For 7 crystals that contain beryllium, I give the band gaps below. These are calculated values, obtained with G0W0@r2SCAN as implemented in VASP. All calculations start from structures relaxed with PBEsol. Unlike the other columns, the mean atomic mass follows from the formula alone.

| crystal | band gap (eV) | mean atomic mass (u) |
|---|---|---|
| BeCdTeSe (P3m1) | 2.48 | 82 |
| ZnBe3Cd2Te3Se3 (P31m) | 2.61 | 78 |
| Zn2Be3CdTe3Se3 (P31m) | 2.70 | 74 |
| Be2Cd3Se4S (I-4m2) | 2.18 | 70 |
| ZnBeTeSe (P3m1) | 2.75 | 70 |
| Zn3Be2Se4S (I-4m2) | 3.35 | 56 |
| Mg3Be2Se4S (I-4m2) | 4.38 | 44 |

For band gap, the range runs from 2.18 eV for Be2Cd3Se4S up to 4.38 eV for Mg3Be2Se4S. As a rule, the mean atomic mass is lower where the band gap is larger, with some exceptions. I note an exception in ZnBe3Cd2Te3Se3 and Be2Cd3Se4S. The band gap is 2.61 eV for ZnBe3Cd2Te3Se3 and 2.18 eV for Be2Cd3Se4S, and the mean atomic mass is 78 u and 70 u, so the mean atomic mass of ZnBe3Cd2Te3Se3 is higher.